# Computed ionisation energy and electron affinity across films with (110) faces that contain tin

We report the ionisation energy and electron affinity of 10 films with (110) faces that contain tin. The values were obtained from PBEsol calculations in GPAW.

| crystal | crystal structure | film | ionisation energy (eV) | electron affinity (eV) |
|---|---|---|---|---|
| TiNiSn(110) | half-Heusler | 8.3 Å | 4.32 | 4.301 |
| Sn(110) | Ia-3 | 8.4 Å, H-capped | 4.47 | 4.307 |
| ZnSnSb2(110) | – | 9 Å, Sb at the surface | 4.53 | 4.487 |
| SnS(110) | rock salt | 8.1 Å | 4.58 | 3.754 |
| WSnTe2S2(110) | Imm2 | 10.7 Å | 4.92 | 4.821 |
| Cs2SnI4Br2(110) | Imm2 | 6.6 Å | 5.72 | 4.937 |
| SnSe2(110) | I-42d | 10.2 Å | 5.91 | 4.821 |
| ZrSnS4(110) | Imma | 7.7 Å | 6.19 | 5.306 |
| SnS2(110) | I-42d | 6.1 Å | 6.47 | 5.370 |
| SnO2(110) | rutile | 13.5 Å | 7.56 | 6.712 |

In most cases, the crystals with the higher ionisation energy also have the larger electron affinity. A departure from this pattern appears for SnS(110) and Sn(110). The ionisation energy is higher for SnS(110) (4.58 eV) than for Sn(110) (4.47 eV), yet the electron affinity is smaller for SnS(110) (3.754 eV) than for Sn(110) (4.307 eV). Of all crystals listed, SnO2(110) has the largest electron affinity (6.712 eV), while SnS(110) has the smallest electron affinity (3.754 eV).